I calculated the density and volume per atom of 10 crystals with the cubic perovskite structure with MACE-MPA-0, using MACE, and the values are collected below. Only the mean atomic mass is not a calculated quantity here, since it follows from the formula.

| crystal | density (g/cm³) | mean atomic mass (u) | volume per atom (Å³) |
|---|---|---|---|
| BaSiO3 | 6.24 | 43 | 11.4 |
| BaGeO3 | 6.80 | 52 | 12.6 |
| KNiF3 | 3.81 | 31 | 13.5 |
| CaPbO3 | 6.43 | 59 | 15.2 |
| CaOsS3 | 5.20 | 65 | 20.9 |
| SrGeS3 | 3.81 | 51 | 22.3 |
| LiCdCl3 | 2.64 | 45 | 28.3 |
| CsCdCl3 | 3.83 | 70 | 30.5 |
| CsTlCl3 | 4.18 | 89 | 35.2 |
| CsPbCl3 | 3.90 | 89 | 38.1 |

Of all entries, CsPbCl3 shows the largest volume per atom, at 38.1 Å³, while the smallest volume per atom belongs to BaSiO3, at 11.4 Å³. The mean atomic mass and the volume per atom tend to go together: a higher mean atomic mass mostly comes with a larger volume per atom. One exception is CaPbO3: its mean atomic mass is higher than that of LiCdCl3 (59 u against 45 u), yet its volume per atom is smaller (15.2 Å³ against 28.3 Å³). Averaged over the 4 crystals that contain chlorine, the volume per atom is 33.0 Å³, against 16.0 Å³ for the rest.